Crystals of space group P2/c: band gaps

Listed are 8 crystals of space group P2/c with their band gaps, as calculated with PBEsol+DMFT in w2dynamics. All structures had been relaxed with r2SCAN before these calculations. The DMFT results are for the paramagnetic state at 600 K. Mean atomic masses follow from the chemical formulas and are not results of the calculations.

| crystal | band gap (eV) | mean atomic mass (u) |
|---|---|---|
| VGaO4 | 2.3 | 31 |
| VInO4 | 2.4 | 38 |
| NbInO4 | 4.6 | 45 |
| NiWO4 | 3.2 | 51 |
| Co2CuPtO4 | 0.0 | 55 |
| NiWS4 | 0.0 | 62 |
| HfTiO | 0.0 | 81 |
| NiWSe4 | 0.0 | 93 |

Where the mean atomic mass is higher, the band gap is mostly smaller. Against this tendency, NbInO4 has a higher mean atomic mass than VGaO4 (45 u against 31 u) and still a larger band gap (4.6 eV against 2.3 eV).